The table lists mean nearest-neighbour distance, band gap, effective hole mass and formation energy for 14 crystals that contain lanthanum. All values were calculated with r2SCAN in VASP 6.6.1.

\begin{tabular}{lrrrrr}
\hline
crystal & structure & mean nearest-neighbour distance (Å) & band gap (eV) & hole mass (mₑ) & formation energy (eV/atom) \\
\hline
La2ScTaO7 & Cmmm & 2.1382 & 3.13 & 1.3 & -3.48 \\
La2AlCu3O6 & C2/m & 1.9298 & 2.34 & 2.4 & -2.36 \\
LaHO2 & P2\_1/m & 1.6837 & 4.39 & 2.9 & -2.83 \\
LaAl2BiO6 & Imm2 & 1.9854 & 3.83 & 1.4 & -2.99 \\
LaScAl2O6 & P-3m1 & 1.9308 & 4.03 & 1.7 & -3.42 \\
LaScNb2O8 & I-4 & 1.9541 & 3.93 & 1.7 & -3.38 \\
La2Se2S & P-3m1 & 2.9742 & 2.16 & 0.4 & -2.27 \\
LaTaSn2O6 & R-3 & 2.1018 & 2.86 & 0.7 & -2.50 \\
La2ScAlS6 & P4/mmm & 2.5398 & 1.37 & 0.5 & -1.86 \\
LaScB2Te6 & R-3 & 2.3496 & 1.09 & 0.4 & -0.55 \\
LaMgPO & R-3m & 2.4469 & 2.26 & 0.7 & -2.29 \\
La2YSc3O9 & P3m1 & 2.2273 & 3.49 & 4.0 & -3.66 \\
La3Y3Ta2O14 & Pm & 2.1075 & 4.04 & 2.0 & -3.75 \\
LaLuTaNbO8 & P2 & 1.9846 & 3.98 & 2.0 & -3.50 \\
\hline
\end{tabular}

The largest band gap in the table belongs to LaHO2, at 4.39 eV, and the smallest to LaScB2Te6, at 1.09 eV. Crystals with a larger band gap mostly have a lower formation energy. Compare LaHO2 with La2YSc3O9. LaHO2 has the larger band gap, 4.39 eV against 3.49 eV, and still its formation energy of -2.83 eV/atom is higher than the -3.66 eV/atom of La2YSc3O9. For the 11 entries that contain oxygen, the mean band gap comes to 3.48 eV, while the rest come to 1.54 eV.